Here you will find 6 gallium-doped crystals that contain selenium, each with its distance to the site's neighbours and change in volume per atom as calculated in CP2K 2026.2 at the PBE level.

```
crystal	crystal structure	defect	mean distance to neighbours (Å)	change in volume (%)
SnPbSeS	R3m	Ga-doped, cell of 28 atoms	3.025	-2.73
ZnCdSe2	P3m1	Ga-doped, cell of 32 atoms	2.611	1.37
SnPbSe2	R-3m	Ga-doped, cell of 28 atoms	3.008	-1.81
Cd2TeSe	P-4m2	Ga-doped, cell of 32 atoms	2.697	-0.16
HgCdSe2	P-4m2	Ga-doped, +0.5% biaxial strain in the (001) plane, cell of 32 atoms	2.520	-0.65
Pb3Se2S	Immm	Ga-doped, cell of 30 atoms	3.071	-1.78
```

Ga-doped Pb3Se2S has the largest distance to the site's neighbours in the table, at 3.071 Å, and Ga-doped HgCdSe2 the smallest, at 2.520 Å. In general, where the change in volume per atom is larger, the distance to the site's neighbours is smaller, with some exceptions. Ga-doped ZnCdSe2 and Ga-doped HgCdSe2 go against this: Ga-doped ZnCdSe2 has a change in volume per atom of 1.37 % and Ga-doped HgCdSe2 one of −0.65 %, but the distance to the site's neighbours is 2.611 Å for Ga-doped ZnCdSe2 and 2.520 Å for Ga-doped HgCdSe2, so that of Ga-doped ZnCdSe2 is larger. For the 3 crystals that contain lead, the mean distance to the site's neighbours is 3.035 Å, while the other crystals average 2.609 Å.